# Computed degree of spin polarisation near the Fermi level and maximum atomic spin moment of crystals of three elements

For 14 crystals of three elements, the degree of spin polarisation near the Fermi level and maximum atomic spin moment given below were calculated with rSCAN using VASP. A relaxation with PBE preceded these calculations and supplied the crystal structures.

```
crystal,structure,degree of spin polarisation (%),max. spin moment of an atom (μB)
MnCoB8,P2/m,23.26,0.776
NiAgPt2,P4/mmm,42.38,0.903
LaTiO3,P3m1,100.00,0.930
Co3InN,Pm-3m,48.92,1.118
SrRuO3,Imma,98.63,1.432
CoRhRu2,P-6m2,2.19,1.725
PrAlSn,I4_1md,70.40,2.138
Li2VTe2,P-4m2,100.00,2.649
Fe3Mo3Ge2,Pmmm,1.40,2.786
FeCoNi2,Cmmm,59.54,3.000
MnFeNi2,C2/m,68.06,3.439
Li2FeTe2,P-4m2,99.36,3.463
Li2CrTe2,P-4m2,100.00,3.878
Mn2NiAu,P4/mmm,39.57,3.996
```

The maximum atomic spin moment ranges from 0.776 μB for MnCoB8 to 3.996 μB for Mn2NiAu. Across the table, the degree of spin polarisation near the Fermi level and the maximum atomic spin moment vary without a recognizable connection.